The table collects the calculated band gaps of 13 crystals that contain tellurium, obtained with PBEsol as implemented in GPAW 26.7.0. Prior to these calculations, the structures were relaxed with PBE. It should be kept in mind that the mean atomic mass follows from the formula and is not a calculated result.

| crystal | structure | mean atomic mass (u) | band gap (eV) |
|---|---|---|---|
| ZnPb2Te2Se | P-3m1 | 135.66 | 0.000 |
| SnPbTeS | R3m | 121.39 | 0.258 |
| AgInTe2 | I-42d | 119.47 | 0.000 |
| GeSnTe4 | Cmmm | 116.96 | 0.000 |
| NiTe2 | CdI2 type | 104.63 | 0.000 |
| Ba6TeCN2 | P-6m2 | 99.16 | 0.000 |
| Zn2Hg2TeS3 | P3m1 | 94.47 | 0.000 |
| Cd6Te2SeS3 | P31m | 92.07 | 0.180 |
| Ge2TeSe | R-3m | 87.96 | 0.238 |
| LaSc3Co4Te4 | P-43m | 84.99 | 0.790 |
| ZnCd2TeS2 | Imm2 | 80.32 | 0.396 |
| Ba2MgTeO6 | Fm-3m | 52.26 | 1.522 |
| TeO3 | Pnma | 43.90 | 1.087 |

Across the table, a larger band gap mostly coincides with a lower mean atomic mass. An exception to this tendency is provided by SnPbTeS and Zn2Hg2TeS3: SnPbTeS has the larger band gap of the two (0.258 eV against 0.000 eV), yet its mean atomic mass (121.39 u) is higher than that of Zn2Hg2TeS3 (94.47 u).

Band gaps calculated with PBEsol are usually smaller than measured ones.